Films that contain phosphorus: surface energy, electron affinity, band gap and ionisation energy

Here you find calculated surface energy, electron affinity, band gap and ionisation energy for 18 films that contain phosphorus. The method is PBE, and the program is GPAW.

```
crystal           crystal structure    film  surface energy (J/m²)  electron affinity (eV)  band gap (eV)  ionisation energy (eV)
ScPO4(110)                 I4_1/amd   4.7 Å                    0.7                   3.782            4.0                   7.820
Al2Ga3AsP4(100)                Imm2   3.9 Å                    0.6                   3.514            2.1                   5.593
Al4SbAsP2(010)                   Cm   4.1 Å                    0.5                   3.698            2.0                   5.668
LiBeP(100)                   P4/nmm   3.6 Å                    0.6                   2.265            1.8                   4.109
In5SbAs2P2(100)                Imm2   4.4 Å                    0.4                   3.631            1.5                   5.162
Al2GaP3(11-20)                 P3m1   7.7 Å                    0.8                   4.261            1.4                   5.665
B6P(0001)                      R-3m   7.9 Å                    2.8                   4.263            1.3                   5.519
In5As2P3(100)                  Imm2   8.6 Å                    0.5                   4.046            1.0                   5.092
Al3SbAsP(11-20)                P3m1   8.2 Å                    0.6                   4.209            0.9                   5.145
In3SbAsP(11-20)                P3m1   8.9 Å                    0.4                   4.035            0.8                   4.860
ZnSnAsP(010)                     Cc  12.3 Å                    0.6                   4.438            0.6                   5.001
K4ZnP2(11-20)                  R-3m  11.3 Å                    0.3                   2.151            0.6                   2.710
ZnSiP2(11-20)                  P3m1   7.6 Å                    0.5                   4.636            0.5                   5.169
AlGa2AsP2(11-20)               P3m1   5.9 Å                    0.8                   4.912            0.5                   5.408
AlInSbP(11-20)                 P3m1   6.4 Å                    0.3                   4.591            0.3                   4.932
Al2GaAs2P(100)                I-4m2   6.0 Å                    0.8                   4.872            0.3                   5.196
Al5As2P3(100)                  Imm2   5.9 Å                    0.9                   4.994            0.3                   5.301
B2PN(11-20)                    P3m1   4.3 Å                    0.4                   5.229            0.2                   5.420
```

Crystals with a larger band gap tend to have a smaller electron affinity. Take Al2GaP3(11-20) and K4ZnP2(11-20). The band gap of Al2GaP3(11-20) is larger (1.4 eV vs. 0.6 eV), but its electron affinity is larger (4.261 eV vs. 2.151 eV). This goes against the trend. K4ZnP2(11-20) has the smallest electron affinity of all entries. B2PN(11-20) has the largest electron affinity.